**Calculated values of transverse speed of sound and Poisson's ratio across crystals that contain germanium**

The table below collects the transverse speed of sound and Poisson's ratio for 9 crystals that contain germanium. Every value comes from a MACE-MPA-0 calculation carried out in MACE.

| crystal | structure | transverse speed of sound (km/s) | Poisson's ratio |
|---|---|---|---|
| Si3Ge9Sn4 | Cm | 2.3 | 0.3023 |
| ZrGeN2 | P4/mmm | 2.7 | 0.3543 |
| CdCu2GeTe4 | Ama2 | 1.4 | 0.3659 |
| CdGe2SnO7 | C2 | 2.8 | 0.3469 |
| Co4PtGe | P-6m2 | 2.1 | 0.3893 |
| Li4GeSn3N4O4 | P1 | 3.0 | 0.2441 |
| Zr3GeO8 | Cmmm | 4.0 | 0.2992 |
| NiPdGe2 | Pmn2_1 | 2.3 | 0.3350 |
| ZrTaSiGe | Pmmm | 2.5 | 0.3317 |

- As a rule, though not without exceptions, the crystals whose transverse speed of sound is higher are those whose Poisson's ratio is lower.
- One departure from this trend is CdGe2SnO7: its transverse speed of sound of 2.8 km/s is higher than that of Si3Ge9Sn4 (2.3 km/s), yet its Poisson's ratio, 0.3469, is higher than the 0.3023 of Si3Ge9Sn4.
- The crystals ZrGeN2 and NiPdGe2 likewise depart from the tendency. Although ZrGeN2 has the higher transverse speed of sound of the two, 2.7 km/s against 2.3 km/s for NiPdGe2, it shows the higher Poisson's ratio, 0.3543 against 0.3350.
- The 3 crystals that contain oxygen have a mean Poisson's ratio of 0.2967, compared with 0.3464 for the rest.

Calculations of this kind do not show whether all of these crystals can actually be made, and some of them exist only on paper.